The following table contains calculated mean nearest-neighbour distance and bulk modulus for 16 crystals of space group P3m1. The calculations were done with MACE-MPA-0+D3(BJ) in MACE 0.3.16.

```
crystal,mean nearest-neighbour distance (Å),bulk modulus (GPa)
Si5SnC6,1.8995,206.91
Al2GaIn3N6,1.9974,141.89
Be3Cd3Se5S,2.3224,64.18
SiSeS,2.3569,47.77
WMoSeS3,2.4297,65.97
Ge2SeS3,2.4390,47.58
GeSeS,2.4667,43.63
Ga5InAs6,2.4756,69.03
Mg2Zn4Te3Se3,2.5398,48.95
Mg3Cd3Se5S,2.5650,47.12
In2SeS,2.5971,28.73
ZnCd2Te2S,2.6387,40.92
CdHgTeSe,2.7100,40.62
BiPTe2,2.9037,43.67
BiAsTe2,2.9537,46.52
BiSbTe2,3.0466,40.18
```

The lowest bulk modulus in this set is that of In2SeS (28.73 GPa), and the highest is that of Si5SnC6 (206.91 GPa). As a rule, though with some exceptions, I find a smaller mean nearest-neighbour distance for crystals whose bulk modulus is higher.

For Ga5InAs6 and SiSeS, the trend is reversed: Ga5InAs6 has the higher bulk modulus of the two (69.03 GPa and 47.77 GPa), but the mean nearest-neighbour distance of Ga5InAs6 (2.4756 Å) is larger than that of SiSeS (2.3569 Å). Another exception concerns BiAsTe2 and In2SeS. Although the bulk modulus of BiAsTe2 is higher (46.52 GPa compared with 28.73 GPa), its mean nearest-neighbour distance (2.9537 Å) is larger than that of In2SeS (2.5971 Å). Along BiPTe2 43.67 GPa, BiAsTe2 46.52 GPa, BiSbTe2 40.18 GPa, where only one element changes down a group, the bulk modulus is not monotonic.